## Computed formation energy, minimum direct gap and density of selected crystals of three elements

Listed here are 15 crystals of three elements with their formation energy, minimum direct gap and density. The values were calculated with WC, using SIESTA. The column of mean atomic mass is fixed by the formula of each crystal and is not a computed result.

| crystal | formation energy (eV/atom) | minimum direct gap (eV) | mean atomic mass (u) | density (g/cm³) |
|---|---|---|---|---|
| TlPbI3 (Cmcm) | -0.86 | 1.93 | 158 | 6.564 |
| Pb3SeS2 (P-3m1) | -0.67 | 0.30 | 127 | 7.839 |
| ZnPb3Se4 (P3m1) | -0.37 | 1.25 | 125 | 6.280 |
| KBaI3 (Pnma) | -1.98 | 4.06 | 111 | 3.934 |
| Sr2CaTe3 (P-3m1) | -1.80 | 2.64 | 100 | 4.824 |
| InTlS2 (I4/mcm) | -0.56 | 0.70 | 96 | 6.341 |
| CsNaSe (P4/nmm) | -0.93 | 1.56 | 78 | 3.635 |
| SrHfO3 (I4/mcm) | -3.58 | 4.10 | 63 | 7.706 |
| YIn2N3 (P-3m1) | -0.71 | 0.87 | 60 | 7.482 |
| RbIO3 (R3m) | -0.94 | 1.60 | 52 | 4.829 |
| BeCd3O4 (I-42m) | -1.44 | 0.43 | 51 | 6.449 |
| Mg5Cd3S8 (P222) | -1.21 | 2.40 | 45 | 3.148 |
| ZrGe2N4 (R3m) | -0.63 | 0.72 | 42 | 5.979 |
| Sc5AlN6 (P-6m2) | -2.07 | 1.39 | 28 | 3.648 |
| Li7AgO4 (P2/m) | -1.43 | 2.42 | 18 | 2.404 |

There is a general tendency for the minimum direct gap to be smaller in crystals with a higher formation energy. One exception is TlPbI3: its formation energy of -0.86 eV/atom is higher than the -1.44 eV/atom of BeCd3O4, but its minimum direct gap, 1.93 eV, is larger than that of BeCd3O4, 0.43 eV. Another exception concerns Mg5Cd3S8 and Sc5AlN6. Of the two, Mg5Cd3S8 has the higher formation energy, -1.21 eV/atom as opposed to -2.07 eV/atom, whereas its minimum direct gap is larger: 2.40 eV for Mg5Cd3S8 and 1.39 eV for Sc5AlN6. The 3 crystals that contain lead have a mean formation energy of -0.63 eV/atom, against -1.44 eV/atom for the others.